**Net spin moments per atom of crystals that contain oxygen**

Using SIESTA 5.4.2 with vdW-DF-cx, net spin moments per atom were calculated for 11 crystals that contain oxygen. The table gives the results. Structures used here were first relaxed at the PBEsol level. No calculation lies behind the mean atomic mass. It is fixed by the composition in the formula. Some of these crystals exist only on paper. Calculations like these cannot say which ones can be made.

```
crystal     structure  net moment per atom (μB)  mean atomic mass (u)
SrFe2P4O14        P-1                     0.476                    26
BeCuO2          I-42d                     0.249                    26
MgV2O4       I4_1/amd                     0.000                    27
TiV3O6             R3                     0.136                    30
Y2Mn2O7         Fd-3m                     0.545                    36
MnGa2O4        spinel                     0.000                    37
Ga2CuO4        spinel                     0.000                    38
NaLa2FeO6         R-3                     0.300                    45
CrFeBi2O6          R3                     0.746                    62
FeCoBi2O6          R3                     0.499                    63
Ru2SnPb3O9     P4/mmm                     0.241                    72
```

Plotted against each other, net spin moment per atom and mean atomic mass show no clear pattern for these crystals. Splitting the table, the 4 crystals that contain iron give a mean net spin moment per atom of 0.505 μB, and the remaining ones 0.167 μB.